Transverse speed of sound, bulk modulus and shear modulus calculated for crystals that contain silicon

This table reports the transverse speed of sound, bulk modulus and shear modulus of 8 crystals that contain silicon, calculated with PET-OMAD-S using UPET.

```
crystal	structure	transverse speed of sound (km/s)	bulk modulus (GPa)	shear modulus (GPa)
Sc2Si2O7	C2/m	4.534	164.2	69.76
ZrTaNbSi6	P2	4.051	153.1	108.26
HfTi3Si8	Amm2	4.280	132.4	96.02
ZrTiSi2	Pmmm	3.087	124.2	48.95
CaSi2	P4_132	2.303	64.7	13.41
Si7Sn5	P3m1	2.391	59.8	24.46
Si2Ge3Pb	Cm	2.326	59.7	29.73
SiSn	P3m1	2.471	57.3	27.69
```

Among these crystals, Sc2Si2O7 has the highest transverse speed of sound, 4.534 km/s, and CaSi2 the lowest transverse speed of sound, 2.303 km/s. In most cases, a higher shear modulus goes together with a higher transverse speed of sound. An exception is ZrTaNbSi6: its shear modulus (108.26 GPa) is higher than that of Sc2Si2O7 (69.76 GPa), yet its transverse speed of sound, 4.051 km/s, is lower than that of Sc2Si2O7 (4.534 km/s).